Crystals of two elements: computed reflectance at 589 nm and minimum direct gap

Using VASP 6.6.1 with HSE06, the reflectance at 589 nm and minimum direct gap were calculated for 11 crystals of two elements, and the table below gives the values.

```
crystal           reflectance at 589 nm (%)  minimum direct gap (eV)
CaF2 (fluorite)                           3                     9.58
SiO2 (P3_221)                             4                     8.03
MgO (rock salt)                           6                     6.56
LiO (P4_2/mnm)                            4                     5.91
TeO2 (P4_12_12)                          13                     4.21
SiC (P3m1)                               18                     3.90
MgSe (rock salt)                         19                     3.60
KO (P4_2/mnm)                             4                     3.19
FeSi (P2_13)                             40                     1.53
GaAs (wurtzite)                          30                     1.34
PbTe (NiAs type)                         52                     0.50
```

In most cases, a crystal with a larger minimum direct gap has a lower reflectance at 589 nm. Compared with KO, TeO2 has the larger minimum direct gap (4.21 eV against 3.19 eV). Even so, its reflectance at 589 nm is higher: 13 % against 4 %.